**Results for crystals of space group P-3m1: Debye temperature and elastic constant C13**

The table below gives the Debye temperature and elastic constant C13 of 8 crystals of space group P-3m1, all calculated with RPBE in SIESTA.

| crystal | elastic Debye temperature (K) | C13 (GPa) |
|---|---|---|
| CdPb2Te3 | 162 | 28.01 |
| CdPb2Se3 | 176 | 32.41 |
| CdPb2S3 | 211 | 39.59 |
| Lu2Mg9Sc | 242 | 14.17 |
| GaInCu2O4 | 333 | 78.34 |
| ScGaCu2O4 | 427 | 82.70 |
| HfMoN2 | 588 | 161.27 |
| TiMoN2 | 817 | 156.07 |

TiMoN2 has the highest Debye temperature in the table, at 817 K, and CdPb2Te3 the lowest, at 162 K. Broadly, the higher the Debye temperature, the higher the elastic constant C13, though the rule is not strict. Lu2Mg9Sc goes against this: its Debye temperature is higher than that of CdPb2Se3 (242 K against 176 K), yet its elastic constant C13 is lower (14.17 GPa against 32.41 GPa). The mean Debye temperature is 183 K for the 3 crystals that contain lead and 481 K for all the others.